**Crystals that contain zirconium compared by elastic constant C44, formation energy and c-axis phonon-limited resistivity at 300 K**

The following table collects calculated elastic constant C44, formation energy and c-axis phonon-limited resistivity at 300 K for 12 crystals that contain zirconium. We obtain them with PBEsol in the unnamed code.

| crystal | C44 (GPa) | formation energy (eV/atom) | c-axis phonon-limited resistivity at 300 K (μΩ cm) |
|---|---|---|---|
| Zr2TiTaN4 (P4/mmm) | 132 | -1.68 | 21.52 |
| ZrTiC2 (P4/mmm) | 162 | -0.83 | 20.58 |
| Zr2AlN (P6_3/mmc) | 114 | -1.21 | 26.36 |
| ZrNbCN (P3m1) | 125 | -1.16 | 13.40 |
| ZrHf2CN2 (P3m1) | 204 | -1.62 | 14.77 |
| ZrNb3Al2C2 (P3m1) | 132 | -0.62 | 68.33 |
| ZrAl6W (P4/mmm) | 104 | -0.31 | 92.49 |
| ZrNbN (P3m1) | 83 | -1.15 | 25.73 |
| ZrTaSi2 (P4/mmm) | 28 | -0.40 | 42.27 |
| Zr3C (R-3c) | 57 | -0.43 | 67.12 |
| ZrTaSi2 (R-3m) | 112 | -0.44 | 49.59 |
| ZrTaNb2N4 (P3m1) | 182 | -1.44 | 66.93 |

- The lowest elastic constant C44 belongs to ZrTaSi2 (P4/mmm) (28 GPa), the highest elastic constant C44 to ZrHf2CN2 (204 GPa).
- When we move to crystals whose formation energy is higher, the elastic constant C44 mostly becomes lower.
- Compare ZrTiC2 with Zr2AlN: the formation energy is -0.83 eV/atom for ZrTiC2 and -1.21 eV/atom for Zr2AlN, while the elastic constant C44 is 162 GPa and 114 GPa. So the crystal with the higher formation energy here has the higher elastic constant C44.